# Crystals of space group Pm that contain sulfur: formation energy and volume per atom

Below are 10 crystals of space group Pm that contain sulfur with their formation energy and volume per atom. All values were calculated with PBE+D3(BJ) using VASP 6.6.1.

| crystal | formation energy (eV/atom) | volume per atom (Å³) |
|---|---|---|
| HfTiSe3S | -1.2899 | 21.777 |
| NbW3SeS7 | -0.9512 | 17.924 |
| VWMo2S8 | -0.8273 | 17.128 |
| Nb4Te3Se2S3 | -0.8152 | 21.648 |
| Nb2W2Te2SeS5 | -0.7915 | 20.235 |
| TaW3Se6S2 | -0.6930 | 19.512 |
| HfSn3Se5S3 | -0.6600 | 24.315 |
| ZrSn3Se5S3 | -0.6560 | 24.423 |
| Al3GaIn4Se5S3 | -0.6097 | 25.797 |
| TiSn3Se5S3 | -0.5812 | 23.468 |

Formation energy and volume per atom tend to rise together in this table. Compare TaW3Se6S2 with HfTiSe3S: formation energy -0.6930 eV/atom against -1.2899 eV/atom, volume per atom 19.512 Å³ against 21.777 Å³. The formation energy of TaW3Se6S2 is higher, yet its volume per atom is smaller.

In the series TiSn3Se5S3 23.468 Å³, ZrSn3Se5S3 24.423 Å³, HfSn3Se5S3 24.315 Å³, the volume per atom shows no steady trend down the group. The mean volume per atom is 18.700 Å³ among the 4 crystals that contain tungsten and 23.571 Å³ among the rest. Volume per atom ranges from 17.128 Å³ for VWMo2S8 to 25.797 Å³ for Al3GaIn4Se5S3.